For 7 crystals that contain selenium, the table lists the density of states near the Fermi level and Fermi velocity as computed with r2SCAN+rVV10. I ran all calculations in VASP. For the crystal structures, I relied on a prior relaxation performed with PBEsol.

```
crystal   structure  DOS within 0.2 eV of the Fermi level (states/eV per atom)  mean Fermi velocity (×10⁵ m/s)
GaAgTeSe         Cm                                                       0.38                            7.14
NiTeSe         P3m1                                                       0.44                            5.61
YBiTeSe         R3m                                                       0.49                            4.78
YSbTeSe         R3m                                                       0.45                            4.58
YAsTeSe         R3m                                                       0.34                            4.16
ZnHgSeO        P3m1                                                       0.29                            2.79
GaCuSeS        P3m1                                                       0.19                            2.35
```

The Fermi velocity ranges from 2.35 ×10⁵ m/s for GaCuSeS to 7.14 ×10⁵ m/s for GaAgTeSe. As a rule, though not without exceptions, the crystals with a higher Fermi velocity are also those whose density of states near the Fermi level is higher. An exception is found for GaAgTeSe and YBiTeSe: the Fermi velocity of GaAgTeSe is higher (7.14 ×10⁵ m/s against 4.78 ×10⁵ m/s), yet its density of states near the Fermi level is lower (0.38 states/eV per atom against 0.49 states/eV per atom). Along the series YAsTeSe 4.16 ×10⁵ m/s, YSbTeSe 4.58 ×10⁵ m/s, YBiTeSe 4.78 ×10⁵ m/s, the Fermi velocity rises at every step.